Calculated mean nearest-neighbour distance and density for crystals that contain gallium

The table lists the mean nearest-neighbour distance and density of 14 crystals that contain gallium, calculated with PBEsol in GPAW 26.7.0.

| crystal | structure | mean nearest-neighbour distance (Å) | density (g/cm³) |
|---|---|---|---|
| GaInAg2Te4 | I-4 | 2.686 | 6.05 |
| HfGa4 | Im-3m | 2.678 | 6.42 |
| Li2Ga | Cmcm | 2.651 | 3.02 |
| CsKGaAgCl6 | P4_2/mmc | 2.635 | 3.61 |
| AlGa7Au4 | Amm2 | 2.626 | 9.59 |
| Ga4Au | Ccce | 2.625 | 8.62 |
| GaBr3 | R-3c | 2.560 | 5.01 |
| Zn2Ga5Ge | P3m1 | 2.552 | 5.77 |
| AlGa2InSe6 | R3 | 2.550 | 5.69 |
| KGaTeS | R3m | 2.493 | 3.29 |
| LiGaSe2 | P-4m2 | 2.451 | 4.23 |
| Ga4Cu | Im-3m | 2.441 | 6.35 |
| GaNi2 | P6_3/mmc | 2.366 | 9.04 |
| RbKGa2H8 | Cmmm | 1.924 | 3.11 |

No systematic trend connects the mean nearest-neighbour distance with the density in the table. Although their mean nearest-neighbour distance is almost equal, at 2.651 Å for Li2Ga and 2.625 Å for Ga4Au, the two differ clearly in density: 3.02 g/cm³ against 8.62 g/cm³. Whether each of these crystals can be synthesised is not established by such calculations. Some of them exist only on paper.